**Table of substitution energy and change in volume per atom for point defects in crystals that contain nitrogen**

Below are the substitution energy and change in volume per atom of 11 point defects in crystals that contain nitrogen. Every value was computed with SevenNet-0 using SevenNet.

\begin{tabular}{lrrrr}
\hline
crystal & crystal structure & defect & substitution energy (eV) & change in volume (\%) \\
\hline
Sc3GaN4 & Pmm2 & Si-doped, cell of 32 atoms & -1.32 & -1.295 \\
ZrHfTiN3 & P3m1 & O-doped, cell of 24 atoms & -1.28 & 0.174 \\
Ca6Pb2SeN & Fm-3m & S-doped, cell of 40 atoms & -0.71 & -1.031 \\
TaNb5N6 & Pmm2 & F-doped, cell of 24 atoms & 0.26 & 0.881 \\
TaNb3N4 & P-6m2 & C-doped, cell of 32 atoms & 0.35 & -0.131 \\
Ga4PN3 & P3m1 & Ge-doped, cell of 32 atoms & 0.82 & 0.503 \\
AlGa5N6 & P3m1 & Ge-doped, cell of 48 atoms & 1.13 & 0.399 \\
ScIn3N4 & P-43m & As-doped, cell of 32 atoms & 1.46 & 3.712 \\
YSc2AlN4 & Pmmm & C-doped, cell of 32 atoms & 3.18 & 0.743 \\
Y2Sc3N5 & Immm & Si-doped, cell of 30 atoms & 5.58 & 4.381 \\
Si2N2O & Cmc2\_1 & Ir-doped, cell of 60 atoms & 7.26 & 1.245 \\
\hline
\end{tabular}

A larger change in volume per atom tends to go with a higher substitution energy, although not in every case. One exception is F-doped TaNb5N6 against Ge-doped AlGa5N6: F-doped TaNb5N6 has the larger change in volume per atom (0.881 % against 0.399 %), yet its substitution energy is lower, at 0.26 eV compared with 1.13 eV. Taking only the 4 crystals that contain scandium, the mean change in volume per atom is 1.885 %. For the others it is 0.291 %.